Table of formation energy and lattice parameter a for crystals with the spinel structure

I calculated the formation energy and lattice parameter a of 11 crystals with the spinel structure with PBE, using VASP, and put the results in the table below. The mean atomic mass isn't a calculated result. It follows directly from the formula.

```
crystal,mean atomic mass (u),formation energy (eV/atom),a (Å)
Mg2PbO4,45.69,-1.946,8.840
ZnGa2O4,38.40,-1.771,8.464
Tm2NiS4,74.97,-1.697,10.752
Y2CdS4,59.78,-1.686,11.291
Cr2CuO4,33.08,-1.630,8.371
Ho2FeSe4,100.23,-1.563,11.450
Sm2NiSe4,96.47,-1.484,11.554
Ga2CuO4,38.14,-1.412,8.457
Ti2CuS4,41.07,-1.162,10.020
Co2CuS4,44.24,-0.423,9.479
Co2CuSe4,71.04,-0.318,10.029
```

I see a tendency for a larger lattice parameter a to come with a higher mean atomic mass, with a few entries that don't follow it. It doesn't hold for every pair. For Ti2CuS4 I get a lattice parameter a of 10.020 Å and a mean atomic mass of 41.07 u, for Mg2PbO4 a lattice parameter a of 8.840 Å and a mean atomic mass of 45.69 u, so Ti2CuS4 has the larger lattice parameter a but its mean atomic mass is lower. Ti2CuS4 and Co2CuSe4 have nearly the same lattice parameter a (10.020 Å and 10.029 Å), but their mean atomic mass differs clearly: 41.07 u against 71.04 u. The 4 crystals that contain oxygen have a mean lattice parameter a of 8.533 Å, the others one of 10.654 Å. Of all the entries, Sm2NiSe4 comes out with the largest lattice parameter a (11.554 Å), while the smallest lattice parameter a belongs to Cr2CuO4 (8.371 Å).